## Mean nearest-neighbour distance, maximum atomic spin moment, density and degree of spin polarisation near the Fermi level across a set of crystals of space group P4/mmm that contain platinum

Here we look at 11 crystals of space group P4/mmm that contain platinum. For each one, the mean nearest-neighbour distance, maximum atomic spin moment, density and degree of spin polarisation near the Fermi level were computed with PBEsol, using VASP, and the results are collected in the table.

| crystal | mean nearest-neighbour distance (Å) | max. spin moment of an atom (μB) | density (g/cm³) | degree of spin polarisation (%) |
|---|---|---|---|---|
| Ni6PdPt | 2.54 | 0.735 | 11.7 | 67.87 |
| Co6NiPt | 2.46 | 1.700 | 11.4 | 69.06 |
| CoNi6Pt | 2.45 | 1.785 | 11.4 | 70.43 |
| Co5Ni2Pt3 | 2.53 | 1.785 | 13.8 | 71.09 |
| Co3PdPt2 | 2.62 | 1.848 | 14.5 | 68.16 |
| CoNi2Pt3 | 2.61 | 1.878 | 16.4 | 48.72 |
| Fe3Co2Pt | 2.46 | 2.747 | 11.3 | 53.91 |
| Fe3Pd4Pt | 2.66 | 3.042 | 12.0 | 53.81 |
| Fe2CoPt5 | 2.67 | 3.081 | 17.2 | 23.50 |
| Fe2Pd5Pt | 2.70 | 3.246 | 12.4 | 48.17 |
| MnCoPt6 | 2.71 | 3.691 | 18.6 | 24.06 |

In this table, maximum atomic spin moment and degree of spin polarisation near the Fermi level tend to pull against each other, with a larger maximum atomic spin moment in most cases pairing with a lower degree of spin polarisation near the Fermi level. CoNi6Pt and Ni6PdPt run against this tendency. CoNi6Pt has the larger maximum atomic spin moment of the two (1.785 μB and 0.735 μB), while its degree of spin polarisation near the Fermi level is higher (70.43 % and 67.87 %).

For degree of spin polarisation near the Fermi level, the table runs from 23.50 % for Fe2CoPt5 up to 71.09 % for Co5Ni2Pt3. Fe3Pd4Pt and Fe2CoPt5 have nearly the same maximum atomic spin moment, 3.042 μB and 3.081 μB, but clearly different degree of spin polarisation near the Fermi level: 53.81 % against 23.50 %. Group the crystals by whether they contain nickel. The 5 that do have a mean degree of spin polarisation near the Fermi level of 65.43 %, the others one of 45.27 %.